For 15 crystals that contain oxygen we calculated the maximum atomic spin moments with r2SCAN, using VASP, and collected the results in the table below. Before these calculations, all structures had been relaxed with PBEsol. Keep in mind that the mean atomic mass is fixed by the formula alone and is not a calculated result.

```
crystal           structure  max. spin moment of an atom (μB)  mean atomic mass (u)
MnFePb2O6            P4/mmm                               3.4                    62
HfV2MoO8                 P2                               1.6                    42
MnSeO4                 Cmcm                               4.5                    33
HfV3O8                 Pmmm                               1.1                    38
MnO2                 rutile                               2.8                    29
CaRuO3     cubic perovskite                               0.0                    38
SrFeO3     cubic perovskite                               3.2                    38
CrCo2CuO4              C2/m                               3.7                    37
Li2IrO3                C2/m                               0.6                    42
VCrWO6              P-42_1m                               2.8                    43
Sr2HfRuO6              C2/m                               1.5                    55
TiAl2BiO6            P4/mmm                               1.1                    41
VOF                    R-3m                               1.9                    29
TaMoO4               P2_1/c                               2.4                    57
Na2CuO2               P-3m1                               0.5                    28
```

Within this set, there is no clear link between maximum atomic spin moment and mean atomic mass. The largest maximum atomic spin moment here is that of MnSeO4, 4.5 μB, and the smallest is that of CaRuO3, 0.0 μB.